Computed Young's modulus and Poisson's ratio of crystals of space group Amm2

The table lists the Young's modulus and Poisson's ratio of 8 crystals of space group Amm2, which we calculate with GFN1-xTB in tblite.

```
crystal     Young's modulus (GPa)  Poisson's ratio
B4PN3                         548           0.1822
B4SbP3                        272           0.1942
Ga4SbP3                        85           0.2831
B2PN                          200           0.3030
Al4SbP3                        84           0.3044
Al4As3P                        80           0.3070
AlGa3SbAs3                     67           0.3077
In4AsP3                        59           0.3445
```

Where the Young's modulus is higher, the Poisson's ratio is usually lower. B2PN and Ga4SbP3 run against this tendency: B2PN has the higher Young's modulus of the two (200 GPa against 85 GPa), yet its Poisson's ratio, 0.3030, is higher than that of Ga4SbP3, 0.2831. Splitting the table, we find a mean Poisson's ratio of 0.2265 for the 3 crystals that contain boron and of 0.3093 for all others. The Poisson's ratio ranges from 0.1822 for B4PN3 to 0.3445 for In4AsP3.